Silver-doped crystals: maximum gap near the Fermi level and substitution energy

Calculated values of maximum gap near the Fermi level and substitution energy follow for 12 silver-doped crystals. Method: PBEsol. Program: VASP.

```
crystal    crystal structure                      defect  max. gap near the Fermi level (eV)  substitution energy (eV)
NaLiAl2O4               C2/m  Ag-doped, cell of 32 atoms                               3.175                     3.617
NaF                rock salt  Ag-doped, cell of 32 atoms                               3.159                     3.817
CaZnF4                  Cmmm  Ag-doped, cell of 24 atoms                               3.153                     8.664
MgO                rock salt  Ag-doped, cell of 32 atoms                               2.829                     6.714
MgSe                wurtzite  Ag-doped, cell of 48 atoms                               2.075                     3.453
Mg3ZnO4                 Cmmm  Ag-doped, cell of 32 atoms                               1.761                     3.772
CdHClO                P6_3mc  Ag-doped, cell of 32 atoms                               1.499                     2.738
CsGeBr3                  R3m  Ag-doped, cell of 35 atoms                               1.372                     0.820
Li2PtH4               I4/mmm  Ag-doped, cell of 28 atoms                               0.773                     2.807
ZnCd2Te3                Imm2  Ag-doped, cell of 30 atoms                               0.721                     1.166
Cd2AsP3                   C2  Ag-doped, cell of 24 atoms                               0.553                     0.897
MgZn2CdO4               Amm2  Ag-doped, cell of 32 atoms                               0.389                     2.516
```

In most cases, a larger maximum gap near the Fermi level goes with a higher substitution energy. Ag-doped NaLiAl2O4 and Ag-doped MgO go against this. Ag-doped NaLiAl2O4 has the larger maximum gap near the Fermi level (3.175 eV against 2.829 eV), yet its substitution energy is lower: 3.617 eV against 6.714 eV.

Compare also Ag-doped CsGeBr3 with Ag-doped MgZn2CdO4. The maximum gap near the Fermi level is larger for Ag-doped CsGeBr3 (1.372 eV) than for Ag-doped MgZn2CdO4 (0.389 eV). The substitution energy does not follow. It is lower for Ag-doped CsGeBr3 (0.820 eV) than for Ag-doped MgZn2CdO4 (2.516 eV). Mean substitution energy: 1.829 eV for the 4 crystals that contain cadmium, 4.208 eV for the rest.